For 9 crystals of space group I4_1/amd, we calculated the densities with revPBE, using VASP, and collect the results here. The mean atomic mass column is taken from the formulas rather than computed.

```
crystal	mean atomic mass (u)	density (g/cm³)
Au	196.97	16.2
Pt	195.08	18.6
Sn	118.71	6.8
Pd	106.42	10.3
Ge	72.63	6.1
Cu	63.55	7.7
Co	58.93	8.5
HfSiO4	45.10	6.7
Li	6.94	0.6
```

In this set, the density is highest for Pt (18.6 g/cm³) and lowest for Li (0.6 g/cm³). Looking across the table, density and mean atomic mass mostly move together, a higher density usually meaning a higher mean atomic mass. Despite a density of 8.5 g/cm³, higher than the 6.8 g/cm³ of Sn, Co has a mean atomic mass of 58.93 u, which is lower than the 118.71 u of Sn. For Sn the heavier atoms are outweighed by a larger volume per atom, 29.04 Å³ against 11.52 Å³ for Co, so Sn ends up the less dense of the two.